Crystals of space group Pmc2_1: calculated band gaps

We compute the band gaps of 12 crystals of space group Pmc2_1 with HSE06, using VASP, and collect the results in the table below. All calculations use structures that we first relax with r2SCAN. The mean atomic mass does not come from the calculations but follows directly from the formula.

```
crystal  mean atomic mass (u)  band gap (eV)
TiVO4                      27            2.1
ZnAlNO                     31            3.4
ZnGaNO                     41            2.6
InAlN2                     42            2.5
HfVO4                      49            2.3
TaNbO5                     51            4.1
ZnInNO                     53            1.3
HfSiC2                     58            1.0
TiTaSi2                    71            0.0
GaInAsP                    73            1.4
NiIrGe2                    99            0.0
HgCdTe2                   142            0.7
```

The band gap drops steadily through ZnAlNO 3.4 eV, ZnGaNO 2.6 eV, ZnInNO 1.3 eV, where a single element descends its group. A larger band gap mostly goes with a lower mean atomic mass in this set. TaNbO5 and TiVO4 illustrate a departure: the band gap is 4.1 eV for TaNbO5 and 2.1 eV for TiVO4, but the mean atomic mass of TaNbO5 (51 u) is higher than that of TiVO4 (27 u). The 6 crystals that contain oxygen have a mean band gap of 2.6 eV, and the remaining ones a mean band gap of 0.9 eV.